Table of Fermi velocity and density of states near the Fermi level for 10 crystals of the Cu3Au type. The calculations were done in Quantum ESPRESSO with LDA. All geometries had been relaxed with PBEsol before this step.

| crystal | mean Fermi velocity (×10⁵ m/s) | DOS within 0.2 eV of the Fermi level (states/eV per atom) |
|---|---|---|
| MnNi3 | 2.072 | 1.2 |
| Zn3W | 5.710 | 0.2 |
| VPt3 | 2.687 | 1.1 |
| ScPt3 | 3.997 | 0.7 |
| LaTl3 | 6.232 | 0.5 |
| FePt3 | 3.040 | 1.2 |
| TiZn3 | 3.622 | 0.8 |
| MnZn3 | 4.453 | 0.5 |
| NbZn3 | 5.550 | 0.3 |
| VZn3 | 3.737 | 0.5 |

Splitting the table: the 5 crystals that contain zinc average 0.5 states/eV per atom in density of states near the Fermi level, the rest 0.9 states/eV per atom. Fermi velocity and density of states near the Fermi level tend to move in opposite directions here: where the Fermi velocity is higher, the density of states near the Fermi level is mostly lower. Not every pair follows it. For LaTl3 the Fermi velocity is 6.232 ×10⁵ m/s and for NbZn3 it is 5.550 ×10⁵ m/s, but the density of states near the Fermi level of LaTl3 (0.5 states/eV per atom) is higher than that of NbZn3 (0.3 states/eV per atom).